Calculated band gap, surface energy and work function of films that contain gallium

For 11 films that contain gallium we tabulate the band gap, surface energy and work function. These are computed results, obtained with PBEsol using the unnamed code.

```
crystal,crystal structure,film,band gap (eV),surface energy (J/m²),work function (eV)
Lu2AlGaB8(010),Amm2,4.6 Å,0.00,2.874,4.1
MnGaCo2(110),Heusler,8.0 Å,0.00,2.492,4.8
Ti2Ga(10-10),P6_3/mmc,3.9 Å,0.00,2.319,4.0
Ti2GaPt2Sb(110),I-42d,8.6 Å,0.00,1.831,4.3
AlGa8Ni6(10-11),R-3,11.1 Å,0.00,1.783,4.6
ThGaRh(10-10),P-62m,6.1 Å,0.00,1.628,2.9
Ga3Ir(100),P4_2/mnm,13.0 Å,0.00,1.613,4.8
VGaC2(11-20),P3m1,8.4 Å,0.00,1.516,4.2
CeGaNi2As(100),I4mm,8.1 Å,0.00,1.480,4.0
GaInN2(11-20),R-3m,6.3 Å,0.00,1.449,4.7
LiGaCo2O4(010),C2/m,4.2 Å,0.00,1.369,4.2
```

Of the crystals listed, Lu2AlGaB8(010) has the highest surface energy (2.874 J/m²) and LiGaCo2O4(010) the lowest (1.369 J/m²). Knowing the work function of a crystal here tells us little about its surface energy.